Maximum shift of a host atom and maximum gap near the Fermi level for a set of point defects in crystals that contain sulfur

Below are 10 point defects in crystals that contain sulfur with their maximum shift of a host atom and maximum gap near the Fermi level, all computed with r2SCAN+D3(BJ) using VASP 6.6.1.

| crystal | crystal structure | defect | max. shift of a host atom (Å) | max. gap near the Fermi level (eV) |
|---|---|---|---|---|
| SiS2 | Ibam | Si vacancy, cell of 35 atoms | 0.93 | 2.648 |
| W4SeS7 | Cm | S vacancy (site 5 of 7), cell of 23 atoms | 0.06 | 0.632 |
| W3MoSe5S3 | P3m1 | S vacancy (site 3 of 3), cell of 35 atoms | 0.06 | 0.228 |
| Zr2HfS6 | P-3m1 | Zr-on-Hf antisite, cell of 36 atoms | 0.02 | 1.174 |
| W2TeSeS2 | P3m1 | Se-on-Te antisite, cell of 24 atoms | 0.03 | 0.716 |
| W2SeS3 | P-3m1 | Se-on-S antisite (site 2 of 3), cell of 36 atoms | 0.04 | 0.947 |
| Bi3SbTe4S2 | R3m | Te-on-Bi antisite (site 1 of 3), cell of 30 atoms | 0.24 | 0.235 |
| SbSI | Pnma | Sb-on-S antisite, cell of 24 atoms | 0.22 | 0.896 |
| BiSI | Pnma | S interstitial, cell of 25 atoms | 0.72 | 1.509 |
| WMoSeS3 | P3m1 | Se-on-S antisite (site 3 of 3), cell of 24 atoms | 0.03 | 0.964 |

No crystal in the table exceeds the Si vacancy in SiS2 in maximum shift of a host atom (0.93 Å), and none falls below the Zr-on-Hf antisite in Zr2HfS6 (0.02 Å). No pattern connecting maximum gap near the Fermi level and maximum shift of a host atom emerges from this table. Mean maximum shift of a host atom: 0.04 Å for the 5 crystals that contain selenium, 0.43 Å for the remaining ones.